The table lists formation energy and lattice parameter a for 9 crystals of space group Fd-3m that contain oxygen. All values were calculated with PBE+U in VASP.

```
crystal    formation energy (eV/atom)   a (Å)
Mg2Ni2OF6                       -2.73   9.953
Mn2Zn2OF6                       -2.44  10.320
Cd2Fe2OF6                       -2.35  10.565
Mn2Ag2OF6                       -2.09  10.689
V2Ga2O7                         -2.08   9.690
Mn2In2O7                        -1.91   9.877
Co2Sb2O7                        -1.58  10.162
VInO2                           -1.57   9.524
Mn2Ni2O7                        -1.24   9.501
```

As a tendency, a larger lattice parameter a goes with a lower formation energy. One exception involves Mn2Ag2OF6 and Mg2Ni2OF6. Of the two, Mn2Ag2OF6 has the larger lattice parameter a, 10.689 Å to 9.953 Å. Its formation energy, at -2.09 eV/atom, is higher than the -2.73 eV/atom of Mg2Ni2OF6. The highest formation energy belongs to Mn2Ni2O7. The lowest belongs to Mg2Ni2OF6.